Calculated surface energy and work function of films that contain lanthanum

We calculate the surface energy and work function of 15 films that contain lanthanum with PBE, using Quantum ESPRESSO 7.5, and collect the results in the table below.

| crystal | crystal structure | film | surface energy (J/m²) | work function (eV) |
|---|---|---|---|---|
| LaB12(001) | Fm-3m | 7.6 Å | 3.28 | 4.62 |
| LaAl3Au(100) | I4mm | 8.8 Å | 1.21 | 4.02 |
| LaAl4(100) | I4/mmm | 6.5 Å | 0.92 | 3.92 |
| LaRhSi3(100) | I4mm | 6.4 Å | 1.15 | 3.88 |
| LaNi2P2(100) | I4/mmm | 8.0 Å | 1.18 | 3.88 |
| LaNi2B2C(100) | I4/mmm | 5.7 Å | 1.70 | 3.76 |
| LaYSb2(11-20) | R-3m | 9.0 Å | 0.94 | 3.75 |
| LaIn3(111) | Cu3Au type | 8.3 Å | 0.71 | 3.56 |
| LaSi2(100) | I4_1/amd | 6.5 Å | 1.01 | 3.54 |
| La3ScIn2(10-10) | P-3m1 | 4.8 Å | 0.88 | 3.03 |
| LaY(10-10) | R-3m | 6.4 Å | 0.91 | 3.00 |
| NaLaNi2O4(010) | Amm2 | 7.3 Å | 0.70 | 2.93 |
| LaTe(001) | rock salt | 13.0 Å | 0.36 | 2.92 |
| La2BiO2(100) | I4/mmm | 6.1 Å | 0.72 | 2.75 |
| LaScH4(11-20) | R-3m | 3.7 Å | 0.75 | 2.22 |

The largest value of the surface energy belongs to LaB12(001) (3.28 J/m²) and the smallest to LaTe(001) (0.36 J/m²). Crystals with a higher surface energy mostly have a larger work function as well. A comparison of LaNi2B2C(100) and LaAl4(100) runs against this tendency. LaNi2B2C(100) has the higher surface energy of the two (1.70 J/m² against 0.92 J/m²), while its work function (3.76 eV) is smaller than that of LaAl4(100) (3.92 eV). LaY(10-10) and LaIn3(111) contradict the tendency too. The surface energy is 0.91 J/m² for LaY(10-10) and 0.71 J/m² for LaIn3(111), so LaY(10-10) has the higher surface energy, yet the work function of LaY(10-10), at 3.00 eV, is smaller than the value of 3.56 eV for LaIn3(111).